# Films that contain oxygen and their calculated band gap, ionisation energy and electron affinity

The following table summarises the band gap, ionisation energy and electron affinity of 11 films that contain oxygen, each calculated with vdW-DF-cx as implemented in VASP. Before these calculations, the structures were relaxed with a different method, PBEsol.

<table>
<tr><th>crystal</th><th>crystal structure</th><th>film</th><th>band gap (eV)</th><th>ionisation energy (eV)</th><th>electron affinity (eV)</th></tr>
<tr><td>SiO2(100)</td><td>rutile</td><td>4.2 Å</td><td>4.75</td><td>9.00</td><td>4.243</td></tr>
<tr><td>SiGeO4(010)</td><td>P2_1/c</td><td>6.5 Å</td><td>3.09</td><td>8.63</td><td>5.539</td></tr>
<tr><td>TiO2(10-11)</td><td>P3_221</td><td>7.8 Å</td><td>3.41</td><td>7.96</td><td>4.545</td></tr>
<tr><td>TiGeO4(010)</td><td>Cmmm</td><td>16.1 Å</td><td>1.06</td><td>7.73</td><td>6.666</td></tr>
<tr><td>SnO2(001)</td><td>rutile</td><td>9.6 Å</td><td>0.63</td><td>6.67</td><td>6.041</td></tr>
<tr><td>KLaTi2O6(100)</td><td>I-42m</td><td>10.9 Å</td><td>2.43</td><td>6.26</td><td>3.835</td></tr>
<tr><td>ZrO2(100)</td><td>P4_2/nmc</td><td>3.6 Å</td><td>3.54</td><td>6.23</td><td>2.688</td></tr>
<tr><td>ZrTiO4(001)</td><td>P2/c</td><td>10.2 Å</td><td>2.29</td><td>6.20</td><td>3.906</td></tr>
<tr><td>La5Bi5S2O18(001)</td><td>–</td><td>10 Å, S at the surface</td><td>0.29</td><td>5.94</td><td>5.652</td></tr>
<tr><td>LaBiO4(001)</td><td>–</td><td>10 Å, O at the surface</td><td>0.62</td><td>5.87</td><td>5.247</td></tr>
<tr><td>Cu2O(111)</td><td>Pn-3m</td><td>4.9 Å</td><td>0.80</td><td>5.30</td><td>4.506</td></tr>
</table>

Looking down the table, one sees that the band gap mostly follows the ionisation energy: crystals with a higher ionisation energy usually have a larger band gap. A comparison of TiGeO4(010) with ZrO2(100) runs against this tendency: TiGeO4(010) has a higher ionisation energy (7.73 eV against 6.23 eV), and yet its band gap, 1.06 eV, is smaller than the 3.54 eV of ZrO2(100). The largest band gap in the table belongs to SiO2(100), with 4.75 eV, and the smallest band gap to La5Bi5S2O18(001), with 0.29 eV. If the table is split into the 3 crystals that contain lanthanum and the others, the mean band gap is 1.11 eV for the first group and 2.45 eV for the second.